Crystals that contain aluminium: effective hole mass and formation energy

For 9 crystals that contain aluminium I computed the effective hole mass and formation energy using PBEsol as implemented in Quantum ESPRESSO 7.5. The values are collected below.

```
crystal             hole mass (mₑ)  formation energy (eV/atom)
AlGaIn6N8 (P3m1)             0.155                      −0.265
Al6Sb5As (P31m)              0.218                      −0.163
Al2Ga2CdHgTe8 (C2)           0.224                      −0.322
Al3SbAsP (C222_1)            0.241                      −0.339
Al6SbAs4P (Cm)               0.243                      −0.390
AlGa2P3 (Cm)                 0.303                      −0.462
Al3Ga2InP6 (P31m)            0.308                      −0.448
ScAl3O6 (R32)                1.183                      −3.167
YAl3In2N6 (Cm)               1.353                      −0.943
```

Of all entries, YAl3In2N6 comes out with the largest effective hole mass (1.353 mₑ), while AlGaIn6N8 has the smallest (0.155 mₑ). Crystals with a higher formation energy mostly have a smaller effective hole mass, though not without exceptions. Al6Sb5As does not fit this: its formation energy is higher than that of AlGaIn6N8 (−0.163 eV/atom against −0.265 eV/atom), yet its effective hole mass is larger (0.218 mₑ against 0.155 mₑ). Mean effective hole mass: 0.247 mₑ over the 4 crystals that contain gallium, 0.648 mₑ over the rest.